Listed below are 12 aluminium-doped crystals together with their distance to the site's neighbours and change in volume per atom, each obtained from a PET-OMat-S calculation in UPET 0.3.1.

\begin{tabular}{lrrrr}
\hline
crystal & crystal structure & defect & mean distance to neighbours (Å) & change in volume (\%) \\
\hline
In2SiGeO7 & Cm & Al-doped, cell of 44 atoms & 1.767 & -0.09 \\
Si3Ge3N8 & P31c & Al-doped, cell of 28 atoms & 1.853 & 1.78 \\
Zn2HgTe2Se & Cm & Al-doped, +4.5\% biaxial strain in the (10-10) plane, cell of 24 atoms & 2.561 & -0.69 \\
Zn2Cd2SiGeS8 & C2/m & Al-doped, cell of 56 atoms & 2.467 & -0.21 \\
Ba2IrO4 & I4/mmm & Al-doped, cell of 35 atoms & 1.991 & -0.93 \\
SnPb2O4 & P4\_2/mbc & Al-doped, cell of 28 atoms & 1.984 & -3.62 \\
Ta3Ga2 & P4/mbm & Al-doped, cell of 30 atoms & 2.682 & 0.14 \\
GeO2 & P4\_2/mnm & Al-doped, cell of 24 atoms & 1.914 & -0.48 \\
Si7Ge5 & P3m1 & Al-doped, cell of 36 atoms & 2.470 & 0.89 \\
Li4GeO4 & Cmcm & Al-doped, cell of 36 atoms & 1.788 & 0.36 \\
Si7C & R3 & Al-doped, cell of 32 atoms & 2.477 & 3.48 \\
HfSiC2 & P3m1 & Al-doped, cell of 72 atoms & 2.103 & 0.36 \\
\hline
\end{tabular}

The largest change in volume per atom in the table belongs to Al-doped Si7C (3.48 %). The smallest change in volume per atom belongs to Al-doped SnPb2O4 (−3.62 %). There is no evident trend linking the distance to the site's neighbours to the change in volume per atom across these entries.